A table of crystals that contain platinum and their Poisson's ratio, Young's modulus and transverse speed of sound

Here are 12 crystals that contain platinum with their Poisson's ratio, Young's modulus and transverse speed of sound. None of these numbers were measured. They come from MACE-MPA-0 calculations run in MACE.

```
crystal        structure  Poisson's ratio  Young's modulus (GPa)  transverse speed of sound (km/s)
NiPtRu2             P4mm             0.27                    320                               3.0
FePdPt2           P4/mmm             0.32                    243                               2.5
FeNiPt              Imm2             0.32                    229                               2.6
Co2PdPt           P2_1/m             0.32                    222                               2.6
Fe2CoPt             Cmmm             0.33                    217                               2.6
Ti2PdPtSi2        Pmn2_1             0.30                    216                               3.2
Pt4SbAs7              R3             0.29                    163                               2.5
LiInPt2           P4/mmm             0.31                    142                               2.0
NiPtGe              Pmmn             0.37                    137                               2.0
ThAl2Pt             Cmcm             0.34                    108                               2.0
Al8CoNiCu4Pt2       Fmm2             0.39                     99                               2.2
PdPt3Bi3Sb5           P1             0.33                     91                               1.8
```

The Young's modulus ranges from 91 GPa for PdPt3Bi3Sb5 up to 320 GPa for NiPtRu2. In most cases, the crystal with the higher transverse speed of sound also has the higher Young's modulus.

Not every crystal fits. Ti2PdPtSi2 has a higher transverse speed of sound than FePdPt2, 3.2 km/s against 2.5 km/s. Yet its Young's modulus is lower, 216 GPa against 243 GPa. A further case involves Al8CoNiCu4Pt2 and LiInPt2. With a transverse speed of sound of 2.2 km/s, Al8CoNiCu4Pt2 is ahead of LiInPt2, which has 2.0 km/s. But the Young's modulus of Al8CoNiCu4Pt2 comes to 99 GPa, and that of LiInPt2 to 142 GPa. So the Young's modulus of Al8CoNiCu4Pt2 is lower. On average, the Young's modulus is 230 GPa for the 3 crystals that contain iron, and 166 GPa for the others.